### Crystals that contain scandium compared by effective hole mass, volume per atom, density and band gap

VASP 6.6.1 calculations at the PBE level gave the effective hole mass, volume per atom, density and band gap of the 15 crystals that contain scandium listed here. Band gaps calculated with PBE are usually smaller than measured ones.

| crystal | structure | hole mass (mₑ) | volume per atom (Å³) | density (g/cm³) | band gap (eV) |
|---|---|---|---|---|---|
| YSc4GaN6 | P2/m | 0.36 | 11.87 | 4.9 | 0.335 |
| YScAlN3 | Imm2 | 0.39 | 11.76 | 4.8 | 0.593 |
| YScInN3 | Cmcm | 0.40 | 13.20 | 6.1 | 0.972 |
| Sc6InN7 | Immm | 0.40 | 11.75 | 4.9 | 0.391 |
| LaSc2AlN4 | P2/m | 0.41 | 12.91 | 5.0 | 0.373 |
| Sc3InN4 | Cmmm | 0.43 | 11.92 | 5.3 | 0.780 |
| Y6ScInN8 | P2/m | 0.44 | 14.13 | 5.9 | 0.521 |
| Y2ScInN4 | R3m | 0.44 | 13.50 | 6.1 | 0.873 |
| Sc2GaInN4 | R3m | 0.55 | 14.29 | 4.8 | 1.218 |
| Sc6AlInN8 | Pm | 0.61 | 11.37 | 4.8 | 0.603 |
| ScInO3 | P2/m | 0.63 | 12.22 | 5.6 | 1.399 |
| ScAlGa2In2N6 | Cm | 0.70 | 13.40 | 5.4 | 1.195 |
| Sc3AlGa2B2N8 | C2 | 1.25 | 10.63 | 4.2 | 2.439 |
| NaSc2AgO4 | C2/m | 1.77 | 12.58 | 4.7 | 2.239 |
| ScTaO4 | I4_1/a | 1.77 | 11.21 | 7.2 | 3.751 |

- The band gap ranges from 0.335 eV for YSc4GaN6 to 3.751 eV for ScTaO4.
- As a rule, a larger band gap goes with a larger effective hole mass in this table.
- Compare YScInN3 and Y6ScInN8: the band gap is 0.972 eV against 0.521 eV, the effective hole mass 0.40 mₑ against 0.44 mₑ, so YScInN3 combines a larger band gap with an effective hole mass that is smaller.
- Likewise, YScAlN3 has a larger band gap than LaSc2AlN4 (0.593 eV against 0.373 eV), while its effective hole mass is smaller: 0.39 mₑ against 0.41 mₑ.
- The band gap averages 2.463 eV over the 3 crystals that contain oxygen and 0.858 eV over all others.